The density of states near the Fermi level and work function of films that contain carbon

The density of states near the Fermi level and work function of 7 films that contain carbon are given in the table below. None of these values is measured: each was calculated with PBE in CP2K 2026.2. The crystal structures had already been relaxed with PBEsol before these calculations were done.

| crystal | crystal structure | film | DOS within 0.2 eV of the Fermi level (states/eV per atom) | work function (eV) |
|---|---|---|---|---|
| MoSi2C3(010) | Imm2 | 4.8 Å | 0.150 | 5.387 |
| TaNbC2(11-20) | P-6m2 | 7.6 Å | 0.397 | 3.870 |
| Hf2TiC3(001) | Immm | 4.8 Å | 0.449 | 3.452 |
| Nb2C(100) | Pnma | 21.7 Å | 0.485 | 3.307 |
| Hf4TiC5(100) | C2/m | 9.3 Å | 0.500 | 3.776 |
| LuNi2B2C(100) | I4/mmm | 5.1 Å | 0.522 | 4.105 |
| MoC(110) | zinc blende | 8.2 Å | 0.601 | 4.934 |

No clear trend links the density of states near the Fermi level to the work function in this set of results.